For 8 films that contain indium, the band gap, ionisation energy, electron affinity and surface energy were calculated in Quantum ESPRESSO with PBE, and the table collects the results.

\begin{tabular}{lrrrrrr}
\hline
crystal & crystal structure & film & band gap (eV) & ionisation energy (eV) & electron affinity (eV) & surface energy (J/m²) \\
\hline
GaInAsN(11-20) & R3m & 5.6 Å & 0.17 & 4.693 & 4.5 & 0.1 \\
InCuSeS(11-20) & R3m & 8.0 Å & 0.37 & 4.798 & 4.4 & 0.3 \\
MgGaInO4(11-20) & R3m & 8.5 Å & 1.68 & 5.986 & 4.3 & 1.1 \\
Al2InSb3(11-20) & P3m1 & 9.0 Å & 0.84 & 4.783 & 3.9 & 0.4 \\
Al3GaIn2N6(10-10) & P31m & 14.8 Å & 1.30 & 5.191 & 3.9 & 1.5 \\
GaIn4Sb5(010) & Cm & 4.6 Å & 1.00 & 4.806 & 3.8 & 0.3 \\
Ga2In3Sb2As3(11-20) & R3m & 4.4 Å & 1.29 & 5.044 & 3.7 & 0.3 \\
Sc4InN5(100) & I4/m & 10.8 Å & 1.18 & 3.866 & 2.7 & 1.5 \\
\hline
\end{tabular}

As a tendency, crystals with a higher ionisation energy also showed a larger band gap. InCuSeS(11-20) and Sc4InN5(100) went against this. InCuSeS(11-20) had the higher ionisation energy, 4.798 eV against 3.866 eV, but its band gap, 0.37 eV, was smaller than the 1.18 eV of Sc4InN5(100). The ionisation energy of InCuSeS(11-20) (4.798 eV) was close to that of GaIn4Sb5(010) (4.806 eV), yet their band gap differed clearly, 0.37 eV against 1.00 eV.